### Crystals that contain arsenic and their elastic constant C44, volume per atom, elastic constant C33 and elastic constant C13

This covers 12 crystals that contain arsenic. For each one the table gives elastic constant C44, volume per atom, elastic constant C33 and elastic constant C13, calculated with PET-OMat-S in UPET 0.3.1.

| crystal | C44 (GPa) | volume per atom (Å³) | C33 (GPa) | C13 (GPa) |
|---|---|---|---|---|
| AlBAsN (P3m1) | 65 | 12.7 | 309.5 | 47 |
| B4SbAs2P (P-42m) | 124 | 14.4 | 239.6 | 63 |
| AlB2AsP2 (I-4m2) | 96 | 15.3 | 236.6 | 74 |
| B2SbAs (P-4m2) | 109 | 16.2 | 208.1 | 58 |
| NbAs (I4_1md) | 93 | 17.9 | 213.0 | 108 |
| Nb2GaAsS4 (P-3m1) | 1 | 20.0 | 161.5 | 28 |
| GaIn4As3N2 (R3m) | 23 | 22.9 | 130.8 | 42 |
| HgAsSe2 (R-3m) | 6 | 23.9 | 72.5 | 40 |
| Ga4SbAs2P (P-42m) | 48 | 24.5 | 93.6 | 41 |
| Mg4PbAs2P2 (P4/mmm) | 4 | 25.5 | 68.6 | 17 |
| Al2Ga3In3As8 (P3m1) | 27 | 25.9 | 117.6 | 27 |
| Ga2InBiAs2 (P3m1) | 19 | 28.7 | 85.6 | 31 |

The largest volume per atom in the table belongs to Ga2InBiAs2 (28.7 Å³). The smallest belongs to AlBAsN (12.7 Å³). If you sort by elastic constant C33, the volume per atom mostly drops as you go. A higher elastic constant C33 tends to mean a smaller volume per atom. Compare Al2Ga3In3As8 with HgAsSe2. Al2Ga3In3As8 has a higher elastic constant C33 (117.6 GPa against 72.5 GPa). Its volume per atom, though, is larger: 25.9 Å³ against 23.9 Å³. Group the crystals by whether they contain boron. The 4 that do have a mean volume per atom of 14.7 Å³. The others come to 23.7 Å³.